# Estimated Vickers hardness, Debye temperature, density and longitudinal speed of sound of crystals of space group Cm

UPET 0.3.1 calculations at the PET-OMat-S level gave the estimated Vickers hardness, Debye temperature, density and longitudinal speed of sound of 14 crystals of space group Cm shown in the table.

| crystal | estimated Vickers hardness (GPa) | elastic Debye temperature (K) | density (g/cm³) | longitudinal speed of sound (km/s) |
|---|---|---|---|---|
| GaIn5Sb5As | 3 | 195 | 5.369 | 3.5 |
| In5Sb2AsP2 | 4 | 232 | 5.136 | 3.9 |
| Al2Ga2InSb5 | 4 | 238 | 4.862 | 4.0 |
| Si3GeSn4 | 5 | 286 | 4.625 | 4.5 |
| Al5GaSb2As4 | 5 | 332 | 4.040 | 5.1 |
| Al4In2As3P3 | 6 | 358 | 3.792 | 5.5 |
| Al6As5P | 6 | 403 | 3.403 | 6.0 |
| AlInBAs3 | 6 | 349 | 4.832 | 5.1 |
| Al5GaAs3P3 | 6 | 427 | 3.261 | 6.3 |
| Al2Ga4As3P3 | 6 | 383 | 4.046 | 5.6 |
| Al2InB3SbAs5 | 7 | 381 | 4.761 | 5.4 |
| Si9Ge2Sn | 8 | 467 | 3.250 | 6.7 |
| Al3Ga3AsN5 | 13 | 600 | 4.717 | 7.4 |
| Al6PN5 | 14 | 787 | 3.028 | 9.5 |

- Of all crystals in the table, GaIn5Sb5As has the highest density, at 5.369 g/cm³. Al6PN5 has the lowest, at 3.028 g/cm³.
- There is a tendency for the density to be lower in crystals whose longitudinal speed of sound is higher.
- Al3Ga3AsN5 has a higher longitudinal speed of sound than Al4In2As3P3 (7.4 km/s against 5.5 km/s), but its density is higher (4.717 g/cm³ against 3.792 g/cm³).
- Averaged over the 6 crystals that contain indium, the density is 4.792 g/cm³, compared with 3.796 g/cm³ for the remaining crystals.

It should be kept in mind that these calculations do not establish whether each crystal can be made, and some are known only on paper.